This table gathers 7 films with (010) faces and gives the ionisation energy, electron affinity and minimum direct gap of each, as WC predicts them in GPAW. A prior relaxation with PBEsol fixes the crystal structures used here.

\begin{tabular}{lrrrrr}
\hline
crystal & crystal structure & film & ionisation energy (eV) & electron affinity (eV) & minimum direct gap (eV) \\
\hline
Si5Sn(010) & Imm2 & 5.9 Å, H-capped & 4.27 & 3.135 & 1.1 \\
ScAlInN3(010) & Imm2 & 4.5 Å & 4.42 & 3.089 & 1.4 \\
Ga2InP3(010) & Imm2 & 11.8 Å & 5.29 & 4.464 & 1.4 \\
Ta2O5(010) & – & 13 Å, O at the surface & 5.65 & 4.907 & 1.7 \\
Si2GeN4(010) & P2\_1/m & 4.4 Å & 5.83 & 5.150 & 0.8 \\
GeSnO4(010) & Cmmm & 13.1 Å & 7.39 & 6.541 & 0.9 \\
TiO2(010) & Pbca & 9.2 Å & 7.94 & 5.459 & 2.5 \\
\hline
\end{tabular}

- Knowing the minimum direct gap of a crystal here tells us little about its ionisation energy.
- The mean minimum direct gap reaches 1.7 eV in the 3 crystals that contain oxygen and 1.2 eV in the remaining crystals.
- Between Si2GeN4(010), at 0.8 eV, and TiO2(010), at 2.5 eV, lie the minimum direct gaps of all the other crystals.